# Calculated volume per atom and density of crystals of space group Cmce

Using the unnamed code and r2SCAN, we calculated the volume per atom and density for 10 crystals of space group Cmce, and the table shows the results. The mean atomic mass is not a calculated result. It follows directly from each crystal's formula.

| crystal | volume per atom (Å³) | density (g/cm³) | mean atomic mass (u) |
|---|---|---|---|
| Ge | 20.52 | 5.877 | 72.6 |
| SnO2 | 13.89 | 6.006 | 50.2 |
| Mg | 23.96 | 1.684 | 24.3 |
| Ba | 68.48 | 3.330 | 137.3 |
| Tl | 33.74 | 10.059 | 204.4 |
| Pb | 36.59 | 9.402 | 207.2 |
| Zr | 25.07 | 6.042 | 91.2 |
| Ga | 19.11 | 6.058 | 69.7 |
| W | 19.19 | 15.906 | 183.8 |
| K | 80.29 | 0.809 | 39.1 |

Of all the crystals here, W has the highest density (15.906 g/cm³) and K the lowest (0.809 g/cm³). Look down the table and a trend appears: crystals whose mean atomic mass is higher usually have a density that is higher. The trend does not hold for Ba and Ga. With 137.3 u against 69.7 u, Ba is the one whose mean atomic mass is higher, but its density is lower (3.330 g/cm³ against 6.058 g/cm³). At first glance Ba should be the denser crystal, since its atoms are heavier than those of Ga. But each atom also has more space, 68.48 Å³ compared with 19.11 Å³. Because density is mean atomic mass over volume per atom, that larger volume is what puts Ba behind. Pb and W break the pattern too: Pb has the higher mean atomic mass (207.2 u against 183.8 u), yet its density is lower than that of W (9.402 g/cm³ against 15.906 g/cm³). The roomier packing of Pb settles the comparison with W. Its volume per atom is 36.59 Å³, while that of W is 19.19 Å³. Because density equals mean atomic mass over volume per atom, this outweighs the heavier atoms of Pb, and Pb is the less dense crystal.